Table of band gaps: crystals that contain cadmium

The table below lists the band gaps of 12 crystals that contain cadmium, which I calculated with LAK in VASP. The geometries come from an earlier relaxation with LDA. Unlike the other columns, the mean atomic mass follows directly from the formula.

| crystal | structure | band gap (eV) | mean atomic mass (u) |
|---|---|---|---|
| CdPbBi2 | P-4m2 | 0.0 | 184.39 |
| CdPbPF | P-6m2 | 0.0 | 92.40 |
| CdGeBi2 | P-4m2 | 0.0 | 150.75 |
| CdHgPF | P-6m2 | 0.0 | 90.74 |
| CdHg5Te3S3 | P3m1 | 0.0 | 132.86 |
| CdPbTeSe | R3m | 0.4 | 131.55 |
| MgZn2CdO4 | P4mm | 1.2 | 41.43 |
| CdSe | wurtzite | 1.6 | 95.69 |
| Lu2CdS4 | spinel | 1.9 | 84.37 |
| Zn3Cd2Se2S3 | R3m | 2.1 | 67.51 |
| In2CdS4 | spinel | 2.6 | 67.18 |
| CaCdSi2O6 | C2/c | 4.6 | 30.47 |

Sorting by band gap roughly reverses the order by mean atomic mass, since larger band gaps tend to come with lower mean atomic masses. CdPbTeSe and CdHgPF go against this. CdPbTeSe has the larger band gap of the two, 0.4 eV compared with 0.0 eV, but its mean atomic mass, 131.55 u, is higher than the 90.74 u of CdHgPF. The 3 crystals that contain lead have a mean band gap of 0.1 eV, the others one of 1.6 eV.